Calculated mean nearest-neighbour distance, band gap and net spin moment per atom of crystals that contain sulfur

This page gives calculated mean nearest-neighbour distance, band gap and net spin moment per atom for 6 crystals that contain sulfur. The calculations were done in VASP 6.6.1 at the PBEsol level.

```json
[
  {"crystal": "Pr2CuS4", "structure": "I4/mmm", "mean nearest-neighbour distance (Å)": 2.489, "band gap (eV)": 0.000, "net moment per atom (μB)": 0.54},
  {"crystal": "Sc2MnSO3", "structure": "P-6m2", "mean nearest-neighbour distance (Å)": 2.096, "band gap (eV)": 0.000, "net moment per atom (μB)": 0.67},
  {"crystal": "FeCo3S8", "structure": "R-3", "mean nearest-neighbour distance (Å)": 2.207, "band gap (eV)": 0.000, "net moment per atom (μB)": 0.22},
  {"crystal": "NaVS2", "structure": "C2/m", "mean nearest-neighbour distance (Å)": 2.501, "band gap (eV)": 0.000, "net moment per atom (μB)": 0.00},
  {"crystal": "Ti2NbVS8", "structure": "Pmmm", "mean nearest-neighbour distance (Å)": 2.343, "band gap (eV)": 0.000, "net moment per atom (μB)": 0.04},
  {"crystal": "KLiMnS2", "structure": "I-4m2", "mean nearest-neighbour distance (Å)": 2.605, "band gap (eV)": 0.282, "net moment per atom (μB)": 1.00}
]
```

There is a rough trend that the band gap is larger where the mean nearest-neighbour distance is larger. KLiMnS2 comes out with the largest mean nearest-neighbour distance, at 2.605 Å, while Sc2MnSO3 has the smallest mean nearest-neighbour distance, at 2.096 Å.